Results for films with (001) faces that contain silicon: work function and density of states near the Fermi level

The following table contains calculated work function and density of states near the Fermi level for 6 films with (001) faces that contain silicon. The calculations were done with r2SCAN+SOC in the unnamed plane-wave code. Prior to these calculations, the crystal structures were relaxed with PBEsol.

```
crystal        crystal structure                    film  work function (eV)  DOS within 0.2 eV of the Fermi level (states/eV per atom)
PtIrSi2(001)              P2_1/m                  12.1 Å                 4.7                                                        0.3
Ni2PtSi3(001)                  –  8 Å, Pt at the surface                 4.8                                                        0.3
Ni2PdSi3(001)                  –  8 Å, Pd at the surface                 4.7                                                        0.4
NiSi(001)                      –  8 Å, Ni at the surface                 4.4                                                        0.4
WSi2(001)                 I4/mmm                   7.8 Å                 4.6                                                        0.5
TiNi2Si3(001)                  –  8 Å, Ti at the surface                 3.8                                                        0.7
```

The work function and the density of states near the Fermi level mostly move in opposite directions in this table: a larger work function usually goes with a lower density of states near the Fermi level. The tendency does not hold for WSi2(001) and NiSi(001). The work function of WSi2(001) is larger (4.6 eV, against 4.4 eV for NiSi(001)). Its density of states near the Fermi level is higher (0.5 states/eV per atom, against 0.4 states/eV per atom).